A comparison of films with (10-10) faces by maximum atomic spin moment and density of states near the Fermi level

The table below lists the maximum atomic spin moment and density of states near the Fermi level of 10 films with (10-10) faces, all of which I calculated with PBEsol in GPAW.

```
crystal          crystal structure                     film  max. spin moment of an atom (μB)  DOS within 0.2 eV of the Fermi level (states/eV per atom)
Zr3Ti(10-10)                     –  11 Å, Ti at the surface                             0.566                                                      1.553
CoRh(10-10)              NiAs type                    6.8 Å                             1.847                                                      1.441
FeSe(10-10)              NiAs type                   12.9 Å                             2.193                                                      1.116
AlCo(10-10)                   R-3m                    3.9 Å                             1.329                                                      1.044
V3P2S(10-10)                     –    8 Å, S at the surface                             0.308                                                      0.980
Mn2P(10-10)                  P-62m                   10.4 Å                             2.563                                                      0.872
Fe2Si(10-10)                 P-3m1                   10.1 Å                             2.476                                                      0.772
Cr3Te2Se(10-10)                  –  10 Å, Se at the surface                             3.365                                                      0.618
CrPtBiSb(10-10)                  –   7 Å, Bi at the surface                             2.962                                                      0.535
CrTe(10-10)              NiAs type                    3.5 Å                             3.397                                                      0.336
```

At the top of the range for density of states near the Fermi level is Zr3Ti(10-10) with 1.553 states/eV per atom, and at the bottom is CrTe(10-10) with 0.336 states/eV per atom. There is a rough trend in the table. The crystals with a larger maximum atomic spin moment usually have a lower density of states near the Fermi level. I noticed at least one case that does not fit. With 1.847 μB, the maximum atomic spin moment of CoRh(10-10) is larger than the 0.308 μB of V3P2S(10-10), but the density of states near the Fermi level of CoRh(10-10) is higher, at 1.441 states/eV per atom against 0.980 states/eV per atom.